Results for crystals that contain tin: band gap and effective electron mass

Calculations with PBE in VASP yield the band gap and effective electron mass of 8 crystals that contain tin, which the table collects. Relaxation of the crystal structures had been done with PBEsol before the present calculations. Unlike the other columns, the mean atomic mass is taken from the formula, not from the calculations.

```
crystal	band gap (eV)	mean atomic mass (u)	electron mass (mₑ)
Sn3CO8 (R3m)	0.453	41.34	0.340
Sr2HfSnO6 (I4/m)	4.257	56.84	0.389
ZrHfSn2Se8 (C2)	0.896	94.91	0.643
Ge3Sn3N8 (R3)	0.708	49.01	0.133
SiGe4SnN8 (R3m)	1.637	39.24	0.456
Sn3CO8 (C2)	1.140	41.34	0.327
SiGeSn2O8 (Pmmm)	1.173	38.84	0.228
SiGeSnN4 (P2_1/m)	1.806	39.35	0.282
```

In this table, the mean atomic mass and the band gap are not related in any clear way. Of the crystals in the table, Sr2HfSnO6 has the largest band gap, 4.257 eV, and Sn3CO8 (R3m) the smallest band gap, 0.453 eV.